Memo on density, band gap and volume per atom of crystals of space group P6_3mc that contain phosphorus

For 6 crystals of space group P6_3mc that contain phosphorus I calculated the density, band gap and volume per atom with PBE in the unnamed code. The results are in the table that follows. Band gaps from PBE usually underestimate the measured values.

```json
[
  {"crystal": "Al2GaP3", "density (g/cm³)": 2.9, "band gap (eV)": 1.5, "volume per atom (Å³)": 20.87},
  {"crystal": "Al2BP3", "density (g/cm³)": 2.5, "band gap (eV)": 0.9, "volume per atom (Å³)": 17.81},
  {"crystal": "Ga3AsP2", "density (g/cm³)": 4.4, "band gap (eV)": 0.9, "volume per atom (Å³)": 21.77},
  {"crystal": "Ga3As2P", "density (g/cm³)": 4.8, "band gap (eV)": 0.5, "volume per atom (Å³)": 22.72},
  {"crystal": "AlB2P3", "density (g/cm³)": 2.7, "band gap (eV)": 0.2, "volume per atom (Å³)": 14.53},
  {"crystal": "AlP2", "density (g/cm³)": 3.0, "band gap (eV)": 0.0, "volume per atom (Å³)": 16.19}
]
```

I see a tendency for the volume per atom to follow the density: where the density is higher, the volume per atom is mostly larger too. Not every crystal fits. Compared with Al2BP3, AlB2P3 has a higher density (2.7 g/cm³ versus 2.5 g/cm³) but a smaller volume per atom (14.53 Å³ versus 17.81 Å³). For reference: density equals mean atomic mass divided by volume per atom, times 1.6605 to get g/cm³ when the mass is in u and the volume in Å³.